Crystals of three elements: computed transverse speed of sound, Young's modulus and bulk modulus

The following transverse speed of sound, Young's modulus and bulk modulus of 15 crystals of three elements were calculated with UPET 0.3.1 at the PET-OMat-S level. Unlike the other columns, the mean atomic mass follows directly from the formula.

| crystal | mean atomic mass (u) | transverse speed of sound (km/s) | Young's modulus (GPa) | bulk modulus (GPa) |
|---|---|---|---|---|
| Cu2TeSe (P-6m2) | 83.4 | 1.1 | 27.3 | 79.31 |
| AgAu2Pt3 (C2) | 181.2 | 1.4 | 103.0 | 173.77 |
| CuAuPd2 (P3m1) | 118.3 | 1.8 | 116.4 | 151.05 |
| Pb5SeS4 (Immm) | 124.3 | 1.8 | 64.3 | 49.21 |
| Ir3Te5Se (Cm) | 143.7 | 2.0 | 108.0 | 85.02 |
| FePdPt2 (P4/mmm) | 138.1 | 2.2 | 197.2 | 183.42 |
| Ta8Ni3Pt (P422) | 151.6 | 2.3 | 215.0 | 212.85 |
| Fe2TeSe (R-3m) | 79.6 | 2.4 | 122.4 | 132.08 |
| Al6InSb7 (R3m) | 80.6 | 2.4 | 64.9 | 46.40 |
| InBAs2 (P-4m2) | 68.9 | 2.5 | 89.9 | 74.24 |
| LiZr2S4 (C2/m) | 45.4 | 2.7 | 67.6 | 43.16 |
| HfNiGe (half-Heusler) | 103.3 | 2.9 | 211.2 | 141.87 |
| Ga3SbP2 (I-4m2) | 65.5 | 2.9 | 93.7 | 61.55 |
| ZnCo6P4 (P-6m2) | 49.4 | 3.4 | 218.4 | 201.08 |
| Ca4P2O (I4/mmm) | 34.0 | 4.1 | 107.5 | 62.37 |

In general, the mean atomic mass is lower where the transverse speed of sound is higher. The tendency does not hold for Ta8Ni3Pt and Cu2TeSe. With a higher transverse speed of sound (2.3 km/s against 1.1 km/s), Ta8Ni3Pt still has a higher mean atomic mass (151.6 u against 83.4 u).